The table lists mean nearest-neighbour distance and maximum zone-centre phonon frequency without LO shift for 6 crystals of space group Cmcm. All values were calculated with r2SCAN in the unnamed code.

| crystal | mean nearest-neighbour distance (Å) | max. phonon at Γ, no LO shift (cm⁻¹) |
|---|---|---|
| CoSO4 | 1.57 | 1218 |
| MoB | 2.08 | 696 |
| ThNaCuS3 | 2.51 | 315 |
| ZrCu2 | 2.59 | 205 |
| InBr | 2.99 | 96 |
| TlPbI3 | 3.28 | 105 |

Look at mean nearest-neighbour distance and maximum zone-centre phonon frequency without LO shift side by side. A larger mean nearest-neighbour distance usually comes with a lower maximum zone-centre phonon frequency without LO shift. One exception is TlPbI3 compared with InBr. The mean nearest-neighbour distance of TlPbI3 is larger (3.28 Å against 2.99 Å). Its maximum zone-centre phonon frequency without LO shift, 105 cm⁻¹, is still higher than the 96 cm⁻¹ of InBr.